**Results for films with (10-10) faces: ionisation energy and minimum direct gap**

The table below gives the ionisation energy and minimum direct gap of 8 films with (10-10) faces, as calculated with rSCAN in GPAW 26.7.0. The calculations were done on structures that had previously been relaxed with PBEsol.

| crystal | crystal structure | film | ionisation energy (eV) | minimum direct gap (eV) |
|---|---|---|---|---|
| AlP(10-10) | wurtzite | 16.7 Å | 6.01 | 2.27 |
| GaInCu2O4(10-10) | P-3m1 | 13.6 Å | 5.11 | 0.97 |
| GaP(10-10) | – | 10 Å, P at the surface | 5.55 | 1.80 |
| GaAs(10-10) | wurtzite | 6.9 Å | 5.27 | 1.47 |
| BP(10-10) | wurtzite | 13.8 Å | 5.14 | 1.65 |
| Ge(10-10) | P6_3/mmc | 6.9 Å, H-capped | 4.67 | 1.23 |
| LiGaS2(10-10) | P-3m1 | 18.3 Å | 6.67 | 1.83 |
| Sc2GaInO6(10-10) | P-3m1 | 5.8 Å | 6.21 | 2.22 |

A tendency can be seen for the minimum direct gap to be larger where the ionisation energy is higher. An exception is seen with LiGaS2(10-10) and AlP(10-10): LiGaS2(10-10) has the higher ionisation energy (6.67 eV against 6.01 eV), yet its minimum direct gap (1.83 eV) is smaller than that of AlP(10-10) (2.27 eV). Although their ionisation energies are nearly the same, 5.11 eV for GaInCu2O4(10-10) and 5.14 eV for BP(10-10), the two differ clearly in minimum direct gap: 0.97 eV for GaInCu2O4(10-10), 1.65 eV for BP(10-10). The ionisation energy ranges from 4.67 eV for Ge(10-10) to 6.67 eV for LiGaS2(10-10).